Computed volume per atom, maximum zone-centre phonon frequency without LO shift and minimum optical phonon frequency for crystals of two elements

The volume per atom, maximum zone-centre phonon frequency without LO shift and minimum optical phonon frequency shown here for 16 crystals of two elements were not measured but calculated, with MACE-MPA-0 as implemented in MACE 0.3.16.

```
crystal               volume per atom (Å³)  max. phonon at Γ, no LO shift (cm⁻¹)  min. optical phonon at Γ (cm⁻¹)
Al2Co (antifluorite)                14.817                                   280                              225
Ni5Pd (C2/m)                        11.755                                   267                              121
Mg2Si (antifluorite)                21.267                                   238                              215
Ni2Au (C2/m)                        13.467                                   234                               53
TiIr (Pmma)                         15.117                                   231                               78
TaCu2 (P6/mmm)                      13.894                                   230                               87
La2P (I4/mmm)                       26.798                                   222                               26
CuPt (R-3m)                         13.989                                   220                              101
Cu2Ag3 (P4/nmm)                     15.660                                   212                               39
Nb8Sn (I4/mmm)                      18.652                                   207                               81
Al2Sn (antifluorite)                24.423                                   166                              164
Ag4Mo (I4/m)                        17.457                                   152                              102
TaNb (P4/mmm)                       18.566                                   147                              105
AgAu (P4/mmm)                       17.968                                   138                               87
NaIn2 (I4/mmm)                      26.947                                   132                               57
LaPb3 (Cu3Au type)                  30.465                                   103                               46
```

Among these crystals, Ni5Pd had the smallest volume per atom (11.755 Å³) and LaPb3 the largest (30.465 Å³). A tendency was apparent for the maximum zone-centre phonon frequency without LO shift to be lower in crystals whose volume per atom was larger. A comparison of Mg2Si and CuPt gave a contrary result: Mg2Si had a larger volume per atom (21.267 Å³, against 13.989 Å³ for CuPt), but its maximum zone-centre phonon frequency without LO shift was higher (238 cm⁻¹, against 220 cm⁻¹). Among the crystals in the table, 3 contain copper. Their mean volume per atom was 14.514 Å³, while that of the others was 19.823 Å³.